Table of minimum direct gaps for crystals that contain oxygen

We computed the minimum direct gaps of 8 crystals that contain oxygen with r2SCAN in VASP. The values are listed below. All structures were taken from an earlier relaxation with PBEsol. Unlike the other columns, the mean atomic mass does not come from the calculations but simply from the formula.

```
crystal        structure  minimum direct gap (eV)  mean atomic mass (u)
ZrHf2GeO8           Pmm2                     1.55                 54.07
Cd3Pb5O8            Imm2                     1.76                 93.83
MgZn2O3           P6_3mc                     1.86                 33.84
LiHf2BiO6          I-42m                     2.75                 66.89
Mg3ZnO4             Pmm2                     3.50                 25.29
BaCaZr2O6         P4/mmm                     3.87                 45.59
Ba2Sc4ZrHfO12         Pm                     4.13                 45.81
HfO2            I4_1/amd                     5.29                 70.16
```

No clear trend links the mean atomic mass to the minimum direct gap in this table. The minimum direct gap is largest for HfO2 (5.29 eV) and smallest for ZrHf2GeO8 (1.55 eV).